We calculated density, volume per atom and formation energy for 9 crystals that contain sulfur with PBE+D3(BJ), using VASP, and put the results in the table below.

| crystal | density (g/cm³) | volume per atom (Å³) | formation energy (eV/atom) |
|---|---|---|---|
| V2SeS3 (P3m1) | 4.5 | 16.9 | −0.90 |
| TiReMo2S8 (Imm2) | 5.5 | 17.3 | −1.01 |
| BiSb2AsTe4S2 (Cm) | 6.4 | 28.7 | −0.16 |
| TaReMo2S8 (P-6m2) | 6.4 | 17.6 | −0.88 |
| Bi4Sb4Te5SeS6 (Pm) | 6.6 | 27.9 | −0.25 |
| Ta3MoSe3S5 (Cm) | 7.4 | 19.4 | −0.97 |
| WMoTeS3 (P-6m2) | 7.4 | 18.9 | −0.74 |
| W4Se3S5 (P3m1) | 8.6 | 18.3 | −0.79 |
| Bi8Se3S (P3m1) | 9.0 | 29.8 | −0.19 |

The range of volume per atom runs from 16.9 Å³ for V2SeS3 up to 29.8 Å³ for Bi8Se3S. Roughly speaking, crystals with a larger volume per atom tend to have a higher formation energy too. It doesn't hold for Ta3MoSe3S5 compared with TaReMo2S8. Its volume per atom is larger (19.4 Å³ against 17.6 Å³), yet its formation energy, at −0.97 eV/atom, is lower than that of TaReMo2S8, at −0.88 eV/atom.